### Density and lattice parameter a of crystals of space group P6/mmm

Calculations with PBE+D3(BJ), run in CP2K 2026.2, supplied the density and lattice parameter a of the 11 crystals of space group P6/mmm collected in the table below. One column stands apart: the mean atomic mass is read off the formula, not obtained from the calculations.

```
crystal  density (g/cm³)   a (Å)  mean atomic mass (u)
Ag2Bi             10.733  4.8878                 141.6
Ag2Pb             10.891  4.8474                 141.0
LiAu2             13.008  4.6510                 133.6
LiCu2              6.129  4.1573                  44.7
LiAg2              7.249  4.6442                  74.2
Ag2P               7.960  4.6704                  82.2
Na3N               1.755  4.3893                  20.7
SrSi2              3.654  4.0659                  47.9
CaSi2              2.736  4.0193                  32.1
LiZn2              5.347  4.3300                  45.9
SrAu2             10.702  4.7534                 160.5
```

There is a general trend linking the two properties. Crystals whose lattice parameter a is larger mostly have a mean atomic mass that is higher too. Not every crystal follows suit. Although Na3N exceeds SrSi2 in lattice parameter a, with 4.3893 Å against 4.0659 Å, its mean atomic mass of 20.7 u is lower than that of SrSi2, which is 47.9 u. The lattice parameter a spans a range from 4.0193 Å for CaSi2 up to 4.8878 Å for Ag2Bi. Averaged over the 4 crystals that contain silver, the lattice parameter a comes to 4.7625 Å. The remaining crystals average 4.3380 Å.